### Computed band gap and mean nearest-neighbour distance for sheets that contain indium

Calculated values of the band gap and mean nearest-neighbour distance for 13 sheets that contain indium are summarized below. The calculations used PBE+D3(BJ) as implemented in the unnamed code.

| crystal | form | band gap (eV) | mean nearest-neighbour distance (Å) |
|---|---|---|---|
| In2Te3 | 3 layers | 0.0 | 2.9404 |
| ScInTe3 | 2 layers | 0.0 | 2.8741 |
| InTe | turned 180°, Te over a hollow | 0.9 | 2.8256 |
| In2TeSe | single layer | 1.2 | 2.7541 |
| InSe | turned 180°, Se over In | 1.1 | 2.6607 |
| In3TeSeS | 3 layers | 0.7 | 2.6446 |
| In6TeSe2S3 | 2 layers | 1.1 | 2.6175 |
| In2Se3 | single layer | 1.3 | 2.6134 |
| GaInTeS | turned 180°, S over Ga | 1.0 | 2.5998 |
| GaInSe2 | turned 180°, Se over Se | 1.2 | 2.5708 |
| GaInSeS | single layer | 1.9 | 2.5079 |
| GaInS2 | single layer | 2.0 | 2.4446 |
| Ga4In2SeS5 | single layer | 1.9 | 2.4059 |

As a rule, though not without exceptions, the crystals with the larger mean nearest-neighbour distances show the smaller band gaps. An example that departs from the trend is In2TeSe. Its mean nearest-neighbour distance of 2.7541 Å lies above the 2.5998 Å of GaInTeS, yet its band gap is larger: 1.2 eV against 1.0 eV. A mean band gap of 0.7 eV is found for the 7 crystals that contain tellurium, compared with 1.6 eV for the rest.